# The mean nearest-neighbour distance and surface energy of films that contain lanthanum

Using PET-OMat-S in UPET, I worked out the mean nearest-neighbour distance and surface energy for 12 films that contain lanthanum, and these calculated values make up the table below.

```
crystal	crystal structure	film	mean nearest-neighbour distance (Å)	surface energy (J/m²)
La3Ni2B2N3(100)	I4/mmm	7.4 Å	1.95	1.224
LaFe2Ge2(101)	I4/mmm	3.8 Å	2.47	1.297
La2BiSb(11-20)	R-3m	9.2 Å	3.19	0.828
LaSbTe(100)	P4/nmm	8.7 Å	3.07	0.633
La2Ni2Sn(100)	P4/mbm	3.7 Å	2.54	0.913
LaZnNi(10-10)	P-62m	6.3 Å	2.67	1.017
LaSb(001)	rock salt	13.1 Å	3.23	0.483
La2SO2(11-20)	P-3m1	4.0 Å	2.35	0.741
LaPt2Si2(100)	P4/nmm	8.6 Å	2.57	1.079
LaCuGe(11-20)	P6_3/mmc	6.4 Å	2.65	1.224
La5As4P(010)	Immm	9.1 Å	3.02	0.564
LaCoCuGe2(100)	I-4m2	6.2 Å	2.48	1.168
```

The mean nearest-neighbour distance is largest for LaSb(001), at 3.23 Å, and smallest for La3Ni2B2N3(100), at 1.95 Å. Crystals whose mean nearest-neighbour distance is larger mostly turn out to have a lower surface energy. LaCuGe(11-20) goes against this. Its mean nearest-neighbour distance is larger than that of La2SO2(11-20) (2.65 Å against 2.35 Å), yet its surface energy is higher (1.224 J/m² against 0.741 J/m²). La2BiSb(11-20) (mean nearest-neighbour distance 3.19 Å) and LaSb(001) (mean nearest-neighbour distance 3.23 Å) are nearly identical in mean nearest-neighbour distance but not in surface energy, which is 0.828 J/m² and 0.483 J/m² respectively.